Band gap, electron affinity and ionisation energy across films with (100) faces, calculated values

This memo covers 16 films with (100) faces. For each one the table gives the band gap, electron affinity and ionisation energy, calculated with HSE06 in VASP 6.6.1. I did not relax the structures in this step. They had been relaxed with r2SCAN beforehand.

| crystal | crystal structure | film | band gap (eV) | electron affinity (eV) | ionisation energy (eV) |
|---|---|---|---|---|---|
| HfSiO4(100) | P-42_1m | 9.0 Å | 6.380 | 2.19 | 8.57 |
| ZrO2(100) | P4_2/mnm | 9.7 Å | 5.578 | 3.00 | 8.58 |
| TiO2(100) | rutile | 9.2 Å | 3.968 | 4.72 | 8.69 |
| MnSeO3(100) | Pnma | 9.0 Å | 3.673 | 3.28 | 6.95 |
| CdHg4S5(100) | Imm2 | 4.2 Å | 2.242 | 3.94 | 6.18 |
| ScIn2N3(100) | Cmc2_1 | 16.0 Å | 2.210 | 3.90 | 6.11 |
| AlInP2(100) | Pmn2_1 | 6.0 Å | 1.883 | 4.08 | 5.96 |
| TlS(100) | I4/mcm | 11.5 Å | 1.814 | 4.34 | 6.15 |
| Al3Ga2Sb5(100) | Imm2 | 8.7 Å | 1.333 | 3.83 | 5.16 |
| GaTlSe2(100) | I4/mcm | 11.9 Å | 1.304 | 4.93 | 6.23 |
| Ga3In2Sb5(100) | Imm2 | 8.9 Å | 1.238 | 3.73 | 4.97 |
| Sc2GeTe4(100) | I-4m2 | 8.7 Å | 1.172 | 3.85 | 5.02 |
| Ga2InSb3(100) | I-4m2 | 8.9 Å | 1.137 | 3.74 | 4.87 |
| Ga2AgAsSe2(100) | I-4m2 | 4.0 Å | 0.953 | 3.93 | 4.88 |
| Al2Ga3Sb4As(100) | Imm2 | 6.4 Å | 0.572 | 4.56 | 5.13 |
| PbSe2(100) | I4/mcm | 9.6 Å | 0.301 | 4.63 | 4.93 |

Crystals with a larger band gap tend to have a higher ionisation energy as well, though not in every case. I find that ScIn2N3(100) and GaTlSe2(100) break the tendency. ScIn2N3(100) has the larger band gap (2.210 eV to 1.304 eV), while its ionisation energy, 6.11 eV, is lower than that of GaTlSe2(100), 6.23 eV. The same happens with HfSiO4(100) and TiO2(100). Although HfSiO4(100) has the larger band gap (6.380 eV versus 3.968 eV), its ionisation energy is lower: 8.57 eV against 8.69 eV for TiO2(100). HfSiO4(100) has the largest band gap in the table, at 6.380 eV, and PbSe2(100) the smallest band gap, at 0.301 eV.